# Computed Fermi velocity and density of states near the Fermi level of crystals that contain platinum

We calculated Fermi velocity and density of states near the Fermi level for 10 crystals that contain platinum. The runs used SCAN in GPAW 26.7.0. Results are in the table. The input structures had already been relaxed using PBE. The calculations do not give the mean atomic mass. The formula fixes it.

| crystal | structure | mean atomic mass (u) | mean Fermi velocity (×10⁵ m/s) | DOS within 0.2 eV of the Fermi level (states/eV per atom) |
|---|---|---|---|---|
| Sc2GaPt | Heusler | 88.68 | 5.7 | 0.478 |
| GaNiCuPt | F-43m | 96.76 | 5.3 | 0.527 |
| Sc2PdPt | Heusler | 97.85 | 6.6 | 0.566 |
| Cu2Pt | P-3m1 | 107.39 | 8.5 | 0.349 |
| PdPtSi | half-Heusler | 109.86 | 6.5 | 0.446 |
| MgPtSb | half-Heusler | 113.72 | 8.1 | 0.408 |
| MnPtSb | half-Heusler | 123.93 | 7.6 | 0.331 |
| FePt | P4/mmm | 125.46 | 5.6 | 0.600 |
| FePt | CsCl type | 125.46 | 3.8 | 1.090 |
| CoPt | CsCl type | 127.01 | 4.8 | 0.684 |

In most cases, a higher density of states near the Fermi level goes with a lower Fermi velocity. Sc2PdPt and Sc2GaPt go against this. Sc2PdPt has the higher density of states near the Fermi level (0.566 states/eV per atom against 0.478 states/eV per atom), yet its Fermi velocity is higher: 6.6 ×10⁵ m/s against 5.7 ×10⁵ m/s. The density of states near the Fermi level ranges from 0.331 states/eV per atom for MnPtSb to 1.090 states/eV per atom for FePt (CsCl type).